### Table: defect formation energy and maximum gap near the Fermi level of point defects in crystals that contain zinc

Here you find 13 point defects in crystals that contain zinc, each with its defect formation energy and maximum gap near the Fermi level. These numbers come from PBEsol calculations run in VASP.

```
crystal     crystal structure                                                                         defect  defect formation energy (eV)  max. gap near the Fermi level (eV)
ScZnInO4                  R3m                                            Sc-on-Zn antisite, cell of 28 atoms                        −3.888                                2.05
Mg2ZnO3                I4/mmm  Mg-on-Zn antisite, +0.75% biaxial strain in the (001) plane, cell of 30 atoms                        −2.862                                2.72
MgZnCdO3                   Cm   Mg-on-Zn antisite, +1% biaxial strain in the (11-20) plane, cell of 24 atoms                        −2.844                                1.09
Zn2Cd2SeS3               P3m1                              Cd-on-Zn antisite (site 3 of 4), cell of 48 atoms                         0.228                                0.79
Zn4SiSnO8                 I-4                                               H interstitial, cell of 29 atoms                         0.424                                1.57
ZnCu2SiSe4                I-4                              Zn-on-Cu antisite (site 2 of 2), cell of 32 atoms                         0.585                                0.58
ZnTe                   P6_3mc                                     Zn vacancy (site 1 of 3), cell of 35 atoms                         1.407                                1.04
Na2Zn3Te4               P-43m                                     Na vacancy (site 1 of 2), cell of 35 atoms                         1.615                                0.86
ZnCd2Te3                I-4m2                                            Te-on-Zn antisite, cell of 30 atoms                         2.082                                0.84
ZnCd2Te2Se               P3m1                                                   Zn vacancy, cell of 23 atoms                         2.186                                0.47
Zn6TeSe3S2                 Pm                                              Se interstitial, cell of 25 atoms                         2.304                                0.88
MgZnO2                   P3m1                                            Zn-on-Mg antisite, cell of 36 atoms                         2.440                                1.60
MgZnSn2O6                  R3                              Zn-on-Sn antisite (site 2 of 2), cell of 40 atoms                         4.264                                1.71
```

The Mg-on-Zn antisite in Mg2ZnO3 has the largest maximum gap near the Fermi level of all entries (2.72 eV), while the Zn vacancy in ZnCd2Te2Se has the smallest (0.47 eV). The maximum gap near the Fermi level does not follow the defect formation energy in any clear way in this set. Although the Mg-on-Zn antisite in Mg2ZnO3 and the Mg-on-Zn antisite in MgZnCdO3 are close in defect formation energy, at −2.862 eV and −2.844 eV, their maximum gap near the Fermi level is quite different (2.72 eV and 1.09 eV).

The defects are neutral, and their energies are given for atoms exchanged with the pure elements.